I ran revPBE calculations in GPAW 26.7.0 for 9 point defects in crystals that contain oxygen, and the table gives the maximum atomic spin moment and maximum gap near the Fermi level that came out of them. For the structures themselves I relied on a prior relaxation with PBEsol.

| crystal | crystal structure | defect | max. spin moment of an atom (μB) | max. gap near the Fermi level (eV) |
|---|---|---|---|---|
| Li2MnO2 | P-3m1 | 25% N | 4.33 | 0.561 |
| HfSiO4 | I4_1/amd | Nb-doped, cell of 36 atoms | 0.75 | 3.291 |
| ScAl2GaO6 | Cm | Al vacancy (site 1 of 2), cell of 29 atoms | 0.45 | 3.642 |
| ZrHfGe2O8 | I-4 | Ge vacancy (site 1 of 2), cell of 23 atoms | 0.43 | 3.297 |
| ZrHfO4 | P2_1/m | Hf vacancy, cell of 23 atoms | 0.42 | 3.265 |
| YTaO4 | P2/c | Ta interstitial, cell of 25 atoms | 0.35 | 2.507 |
| HfTi3O8 | Cmmm | O vacancy (site 2 of 3), cell of 23 atoms | 0.33 | 2.288 |
| HfSO | P2_13 | As-doped, cell of 24 atoms | 0.24 | 1.785 |
| SiO2 | P1 | Ga-doped, cell of 24 atoms | 0.13 | 5.436 |

If I sort the crystals by maximum gap near the Fermi level, the maximum atomic spin moments show no clear pattern along the list. The largest maximum atomic spin moment in the table belongs to Li2MnO2 with 25% N, at 4.33 μB, and the smallest to Ga-doped SiO2, at 0.13 μB.